Work function and density of states near the Fermi level for films that contain titanium

Listed: 10 films that contain titanium, with their work function and density of states near the Fermi level from PBE+rVV10L calculations in VASP. The geometries used here come from a relaxation with PBEsol.

| crystal | crystal structure | film | work function (eV) | DOS within 0.2 eV of the Fermi level (states/eV per atom) |
|---|---|---|---|---|
| ZrTiSi2(010) | Pmn2_1 | 20.1 Å | 2.8 | 0.5 |
| Ti2C(11-20) | R-3m | 6.1 Å | 3.2 | 1.2 |
| TiSi(010) | Cmmm | 12.4 Å | 3.7 | 0.7 |
| Ti3MoCN(010) | Imm2 | 8.4 Å | 3.7 | 0.8 |
| TiGe2(100) | Fddd | 3.7 Å | 4.1 | 0.7 |
| TiPtSi2(010) | Pmn2_1 | 16.4 Å | 4.2 | 0.5 |
| HfTi2(11-20) | P-6m2 | 11.6 Å | 4.5 | 1.4 |
| TiSi2(001) | – | 7 Å, Si at the surface | 4.5 | 0.5 |
| TiPdSi2(010) | Pmn2_1 | 17.2 Å | 4.7 | 0.5 |
| TiTaSi(001) | – | 7 Å, Ta at the surface | 4.7 | 1.1 |

For the 6 crystals that contain silicon, the density of states near the Fermi level averages 0.6 states/eV per atom. For the remaining crystals it averages 1.0 states/eV per atom. The work function does not follow the density of states near the Fermi level in any clear way.